The table covers 11 crystals of space group P4/mmm. Their c-axis Drude plasma energy and elastic constant C33 were obtained from calculations with PBEsol in VASP.

| crystal | c-axis Drude plasma energy (eV) | C33 (GPa) |
|---|---|---|
| Ru2WMo | 7.7 | 441.45 |
| TaW2Mo | 7.1 | 486.75 |
| RhW | 6.8 | 539.60 |
| AlMo3 | 5.8 | 309.59 |
| Al2RhRu | 5.7 | 364.93 |
| HfTiPC | 5.7 | 487.10 |
| Al2CoPt | 5.1 | 262.29 |
| TaWGe4 | 2.8 | 374.74 |
| TaCo2Ag | 2.3 | 316.80 |
| Ta3AlRu2 | 2.2 | 262.85 |
| AlIrMo2 | 2.1 | 282.78 |

The highest elastic constant C33 belongs to RhW and the lowest elastic constant C33 to Al2CoPt. A higher c-axis Drude plasma energy mostly goes with a higher elastic constant C33.

AlMo3 and TaWGe4 do not follow this: AlMo3 has the higher c-axis Drude plasma energy (5.8 eV against 2.8 eV), but its elastic constant C33 is lower (309.59 GPa against 374.74 GPa). Ru2WMo and RhW also depart from the trend. The c-axis Drude plasma energy of Ru2WMo is higher, 7.7 eV compared with 6.8 eV, but its elastic constant C33 of 441.45 GPa is lower than the 539.60 GPa of RhW. The 5 crystals that contain aluminium have a mean elastic constant C33 of 296.49 GPa. For the others, the mean is 441.07 GPa. The c-axis Drude plasma energy of AlMo3 (5.8 eV) is close to that of HfTiPC (5.7 eV). Their elastic constants C33, 309.59 GPa and 487.10 GPa, are not.